# Computed isotopically pure lattice thermal conductivity at 300 K and minimum optical phonon frequency for crystals of two elements

Calculated isotopically pure lattice thermal conductivity at 300 K and minimum optical phonon frequency for 14 crystals of two elements follow. Method: r2SCAN+D3(BJ), program: the unnamed code. Unlike the other columns, mean atomic mass is fixed by the formula.

```
crystal  structure  mean atomic mass (u)  lattice thermal conductivity at 300 K, single isotopes (W/(m K))  min. optical phonon at Γ (cm⁻¹)
WSe2           R3m                 113.9                                                             42.20                           177.11
HfS2     CdI2 type                  80.9                                                             13.79                           157.90
HfS2          R-3m                  80.9                                                             13.19                           155.62
HfS2         Fd-3m                  80.9                                                              5.53                            52.14
InS            R3m                  73.4                                                             11.99                            47.63
InSe           R3m                  96.9                                                              8.90                            40.55
InTe           R3m                 121.2                                                              5.96                            34.53
MoS2      P6_3/mmc                  53.4                                                             83.31                            31.89
MoSe2     P6_3/mmc                  84.6                                                             40.13                            25.80
WSe2      P6_3/mmc                 113.9                                                             43.38                            22.49
InS          P-6m2                  73.4                                                             11.08                            21.16
InSe         P-6m2                  96.9                                                              7.97                            17.61
InTe         P-6m2                 121.2                                                              5.31                            16.04
WSe2        P6_3mc                 113.9                                                             38.85                            10.86
```

No clear link between isotopically pure lattice thermal conductivity at 300 K and mean atomic mass appears in these data. Isotopically pure lattice thermal conductivity at 300 K ranges from 5.31 W/(m K) for InTe (P-6m2) to 83.31 W/(m K) for MoS2. For the 6 crystals that contain indium, the mean isotopically pure lattice thermal conductivity at 300 K comes to 8.54 W/(m K). The other crystals give 35.05 W/(m K).